### Drude plasma energy and Young's modulus in crystals of three elements from calculations

The table below gives the Drude plasma energy and Young's modulus for 12 crystals of three elements. All numbers come from PBEsol calculations run in the unnamed plane-wave code.

| crystal | structure | Drude plasma energy (eV) | Young's modulus (GPa) |
|---|---|---|---|
| Ag2AuPd | P-6m2 | 7.18 | 115 |
| InNiCu | I4mm | 6.87 | 79 |
| PdPtGe | I-4m2 | 6.78 | 124 |
| ScZrN2 | R-3m | 6.56 | 422 |
| GaNiCu | P3m1 | 5.89 | 125 |
| Hf2GaC | R-3m | 4.47 | 239 |
| Ti2GaCu | P4/mmm | 4.14 | 157 |
| HfTa3Si2 | Fmm2 | 3.88 | 322 |
| HfTi3N2 | Amm2 | 3.78 | 300 |
| TiAlCu | Imma | 3.54 | 209 |
| Ti3CdN | Pm-3m | 2.90 | 227 |
| WMoSi4 | Cmmm | 2.60 | 455 |

- When the Young's modulus is higher, the Drude plasma energy is usually lower.
- Comparing ScZrN2 and TiAlCu shows an exception. The Young's modulus is higher for ScZrN2 (422 GPa) than for TiAlCu (209 GPa). The Drude plasma energy, however, is higher for ScZrN2 (6.56 eV) than for TiAlCu (3.54 eV).
- Another case is HfTa3Si2 compared with Ti3CdN. Here HfTa3Si2 has 322 GPa for the Young's modulus and Ti3CdN has 227 GPa. For the Drude plasma energy, the value of HfTa3Si2 is 3.88 eV and that of Ti3CdN is 2.90 eV. This means that HfTa3Si2 has the higher Young's modulus but a higher Drude plasma energy.